The band gap and effective electron mass shown here for 10 crystals that contain carbon were not measured but calculated, with rVV10 as implemented in VASP. The column for the mean atomic mass was determined by the formula of each compound, not by the calculations. Whether all of these crystals could be prepared was not shown by the calculations, and several existed only in theory.

| crystal | structure | band gap (eV) | electron mass (mₑ) | mean atomic mass (u) |
|---|---|---|---|---|
| H21C20 | P-1 | 1.49 | 3.4 | 6.38 |
| TeH4CN2 | P2_12_12 | 1.76 | 1.2 | 21.46 |
| HgH14C14N2Cl2O | P-1 | 1.91 | 2.7 | 14.64 |
| H7C11N | P2_1/c | 2.04 | 1.5 | 8.06 |
| HgH4C3NCl2 | P-1 | 2.51 | 1.5 | 29.60 |
| FeC5O5 | C2/c | 3.32 | 4.3 | 17.81 |
| CdH6C2 | P2_1/c | 3.44 | 0.8 | 15.83 |
| HgH6C2 | P2_1/c | 3.88 | 0.9 | 25.63 |
| H3CF | P2_1/c | 6.66 | 1.1 | 6.81 |
| CF4 | C2/c | 8.98 | 0.7 | 17.60 |

Among these crystals, H21C20 had the smallest band gap (1.49 eV) and CF4 the largest (8.98 eV). In most cases, a larger effective electron mass was accompanied by a smaller band gap. An exception to this tendency was FeC5O5: its effective electron mass was larger than that of TeH4CN2 (4.3 mₑ against 1.2 mₑ), yet its band gap was larger (3.32 eV against 1.76 eV). For the rest of the table the mean band gap was 4.63 eV, whereas for the 4 crystals that contain nitrogen it was 2.05 eV.